**Results on ionisation energy, electron affinity, mean nearest-neighbour distance and layer spacing for sheets that contain selenium**

The following table gives calculated values for 15 sheets that contain selenium. The ionisation energy, electron affinity, mean nearest-neighbour distance and layer spacing were computed with rev-vdW-DF2, and all runs were performed with Quantum ESPRESSO 7.5.

| crystal | form | ionisation energy (eV) | electron affinity (eV) | mean nearest-neighbour distance (Å) | layer spacing (Å) |
|---|---|---|---|---|---|
| Ge4Te2SeS | 2 layers | 4.6 | 4.0 | 2.64 | 11.7117 |
| Bi2Se3 | 2 layers | 5.8 | 5.3 | 2.91 | 9.7007 |
| GaSe | turned 180°, Se over Se | 5.8 | 4.3 | 2.47 | 8.7039 |
| WSe2 | 4 layers | 5.1 | 4.0 | 2.54 | 6.6032 |
| MoSe2 | parallel, Se over a hollow | 5.4 | 4.2 | 2.53 | 6.5545 |
| W2SeS3 | 2 layers | 5.1 | 3.9 | 2.44 | 6.3577 |
| ZrSe2 | 4 layers | 5.7 | 5.4 | 2.69 | 6.1589 |
| ZrHf2Se5S | 2 layers | 5.8 | 5.3 | 2.63 | 6.1581 |
| Zr2HfTiSe8 | 2 layers | 5.6 | 5.5 | 2.63 | 6.1461 |
| ZrHfSe3S | 2 layers | 5.8 | 5.4 | 2.62 | 6.1412 |
| GeSnSe2S2 | 2 layers | 6.0 | 5.9 | 2.54 | 6.0590 |
| PbSe | 3 layers | 4.7 | 3.7 | 2.83 | 6.0163 |
| SnSe | 2 layers | 4.5 | 3.7 | 2.75 | 5.8156 |
| GeSe | 4 layers | 4.7 | 3.9 | 2.57 | 5.5199 |
| InSe | 2 layers | 5.6 | 4.2 | 2.69 | 4.7513 |

- The mean nearest-neighbour distance ranges from 2.44 Å for W2SeS3 to 2.91 Å for Bi2Se3.
- The values of mean nearest-neighbour distance and layer spacing do not appear to be related in any systematic way here.
- Although the mean nearest-neighbour distance of Ge4Te2SeS (2.64 Å) is close to that of Zr2HfTiSe8 (2.63 Å), their layer spacings differ markedly, at 11.7117 Å and 6.1461 Å.